Computed values for crystals of space group I4/mmm: elastic constant C11 and transverse speed of sound

We look at 11 crystals of space group I4/mmm in this table. The columns hold the elastic constant C11 and transverse speed of sound. Every value was calculated with UPET using PET-OMAD-S.

| crystal | C11 (GPa) | transverse speed of sound (km/s) |
|---|---|---|
| Re2Si | 451.5 | 2.880 |
| ZrTi2CN2 | 441.4 | 5.145 |
| Al3Ru2 | 287.9 | 3.715 |
| YPd2Si2 | 191.0 | 2.712 |
| Al4Pt | 143.8 | 2.514 |
| ZrCd3 | 122.8 | 1.853 |
| CuAgSn | 116.0 | 1.047 |
| TlCu2S2 | 89.2 | 1.634 |
| La2Bi | 80.1 | 1.106 |
| TlCu2Se2 | 77.1 | 1.468 |
| Ba2Hg | 35.0 | 1.416 |

There is a trend here. As the transverse speed of sound goes up, the elastic constant C11 tends to go up too. Expect some exceptions. Not every pair follows the trend. For TlCu2Se2 the transverse speed of sound is 1.468 km/s and the elastic constant C11 is 77.1 GPa. For CuAgSn they are 1.047 km/s and 116.0 GPa. So TlCu2Se2 has the higher transverse speed of sound, but its elastic constant C11 is lower.